### Comparing crystals of three elements by effective electron mass and bulk modulus

What follows is a set of 16 crystals of three elements, with the effective electron mass and bulk modulus of each worked out by calculation with PBEsol in GPAW.

| crystal | structure | electron mass (mₑ) | bulk modulus (GPa) |
|---|---|---|---|
| MgZnSe2 | R3m | 0.13 | 54.8 |
| TaAgO3 | cubic perovskite | 0.32 | 220.9 |
| LiZnSb | half-Heusler | 0.06 | 47.5 |
| KPO3 | R3m | 0.64 | 13.0 |
| BaCa2F6 | P-3m1 | 0.52 | 74.6 |
| AlGa2Sb3 | P3m1 | 0.02 | 53.6 |
| KAlSi | half-Heusler | 0.03 | 38.2 |
| CsKS | P4/nmm | 0.30 | 18.4 |
| GaAlSb2 | P-4m2 | 0.11 | 53.9 |
| Tl3Br2Cl | P-6m2 | 0.24 | 21.5 |
| Zn2TeSe | P-4m2 | 0.09 | 57.3 |
| Li6SbAs | P4/mmm | 0.34 | 37.1 |
| Al2AsP | R3m | 0.31 | 79.2 |
| HfSnS4 | I-4 | 0.61 | 11.5 |
| Mg3Ag2Te4 | P-43m | 0.09 | 41.5 |
| KCdF3 | cubic perovskite | 0.45 | 63.7 |

- KPO3 has the largest effective electron mass in the table, 0.64 mₑ, and AlGa2Sb3 the smallest effective electron mass, 0.02 mₑ.
- As far as this table goes, the effective electron mass and the bulk modulus seem to be unrelated.
- The 3 crystals that contain zinc have a mean effective electron mass of 0.09 mₑ, against 0.31 mₑ for the rest.